## Sheets that contain iodine and their calculated mean nearest-neighbour distance, layer spacing and energy above the bulk

For 10 sheets that contain iodine, the mean nearest-neighbour distance, layer spacing and energy above the bulk given below were obtained from PET-OMat-S+D3(BJ) calculations performed with UPET.

| crystal | form | mean nearest-neighbour distance (Å) | layer spacing (Å) | energy above the bulk (J/m²) |
|---|---|---|---|---|
| CaPb3I8 | 2 layers | 3.1774 | 6.956 | 0.198 |
| BiSbI6 | 3 layers | 3.0406 | 6.870 | 0.214 |
| CdI2 | 3 layers | 3.0025 | 6.870 | 0.218 |
| ThTe2I2 | 3 layers | 2.9889 | 7.136 | 0.304 |
| InTeI | 2 layers | 2.8964 | 6.848 | 0.265 |
| AsI3 | 2 layers | 2.8630 | 6.856 | 0.208 |
| BiSbS2I2 | 2 layers | 2.7639 | 8.428 | 0.448 |
| CrI2 | 4 layers | 2.7304 | 6.601 | 0.273 |
| ZrPI | 2 layers | 2.6989 | 6.348 | 0.496 |
| NiICl | 3 layers | 2.5254 | 5.901 | 0.357 |

The energy above the bulk is highest for ZrPI (0.496 J/m²) and lowest for CaPb3I8 (0.198 J/m²). For most of the crystals, a larger mean nearest-neighbour distance goes together with a lower energy above the bulk. An exception is CdI2: its mean nearest-neighbour distance (3.0025 Å) is larger than that of AsI3 (2.8630 Å), yet its energy above the bulk (0.218 J/m²) is higher than that of AsI3 (0.208 J/m²).